The following table contains calculated layer spacing, band gap and energy above the bulk for 6 sheets that contain tin. All calculations used vdW-DF-C09 and were run in SIESTA.

<table>
<tr><th>crystal</th><th>layer spacing (Å)</th><th>band gap (eV)</th><th>energy above the bulk (J/m²)</th></tr>
<tr><td>MoSnO5</td><td>6.839</td><td>2.1</td><td>0.71</td></tr>
<tr><td>SnSeS</td><td>5.849</td><td>0.7</td><td>0.41</td></tr>
<tr><td>Sn3Se2S4</td><td>5.848</td><td>0.8</td><td>0.35</td></tr>
<tr><td>SnO</td><td>4.778</td><td>1.0</td><td>0.62</td></tr>
<tr><td>MgSn3O4</td><td>4.565</td><td>1.7</td><td>0.55</td></tr>
<tr><td>Na2SnH6O6</td><td>4.359</td><td>3.6</td><td>0.63</td></tr>
</table>

Na2SnH6O6 shows the largest band gap of all entries, 3.6 eV. At the other end of the range lies SnSeS, with 0.7 eV. In most cases, a crystal whose band gap is larger also has an energy above the bulk that is higher. The trend does not hold for Sn3Se2S4 and SnSeS. The band gap is larger for Sn3Se2S4 (0.8 eV) than for SnSeS (0.7 eV), but the energy above the bulk of Sn3Se2S4, 0.35 J/m², is lower than the 0.41 J/m² of SnSeS.